VASP was used to compute the effective electron mass, birefringence, minimum direct gap and electronic permittivity of 8 crystals of space group R-3c with PBE. The table collects the results.

| crystal | electron mass (mₑ) | birefringence, extraordinary less ordinary index | minimum direct gap (eV) | electronic relative permittivity |
|---|---|---|---|---|
| Y2O3 | 0.5 | -0.0578 | 4.6 | 4.14 |
| Ga2O3 | 0.2 | -0.0274 | 2.6 | 4.48 |
| MgCO3 | 1.2 | -0.1944 | 5.6 | 2.74 |
| Sc2O3 | 1.7 | -0.0831 | 4.2 | 4.78 |
| GaBO3 | 0.5 | -0.1169 | 3.8 | 3.72 |
| ScBO3 | 1.6 | -0.0949 | 4.1 | 3.91 |
| NaNO3 | 2.5 | -0.2248 | 3.3 | 2.21 |
| Cs4BaBr6 | 0.4 | 0.0135 | 4.3 | 2.64 |

Does the birefringence follow the minimum direct gap here? Not in any clear way. At the top for minimum direct gap stands MgCO3, with 5.6 eV. At the bottom stands Ga2O3, with 2.6 eV.